### Computed minimum direct gap, effective hole mass and effective electron mass for crystals of three elements

We ran PBE+D4 in CP2K 2026.2 on 12 crystals of three elements. What came out is the minimum direct gap, effective hole mass and effective electron mass you see in the table. Before these runs, the structures had already been relaxed, using PBE.

\begin{tabular}{lrrr}
\hline
crystal & minimum direct gap (eV) & hole mass (mₑ) & electron mass (mₑ) \\
\hline
Al2InSb3 (P3m1) & 0.5 & 0.1 & 0.040 \\
CaZn5O6 (P31m) & 1.2 & 0.7 & 0.204 \\
NaCu7O4 (C2/m) & 0.7 & 1.1 & 1.538 \\
BaLi4N2 (I4\_1/amd) & 1.1 & 2.0 & 0.296 \\
KCu7O4 (C2/m) & 0.7 & 1.0 & 1.143 \\
AlGa5N6 (R3) & 2.1 & 0.4 & 0.188 \\
Zn4CdS5 (I-4m2) & 1.7 & 0.4 & 0.157 \\
Cd5Te2S3 (I-4m2) & 0.4 & 0.2 & 0.065 \\
Al2InP3 (P3m1) & 1.8 & 0.3 & 0.357 \\
Li2CS3 (C2/m) & 0.7 & 1.0 & 0.829 \\
Al2CS (R3m) & 1.8 & 0.5 & 0.331 \\
MgZn4S5 (R3m) & 2.1 & 0.5 & 0.178 \\
\hline
\end{tabular}

Mean minimum direct gap: 1.7 eV for the 3 crystals that contain zinc, 1.1 eV for the others. What about the effective hole mass and the minimum direct gap? In this table I don't see a clear link between them.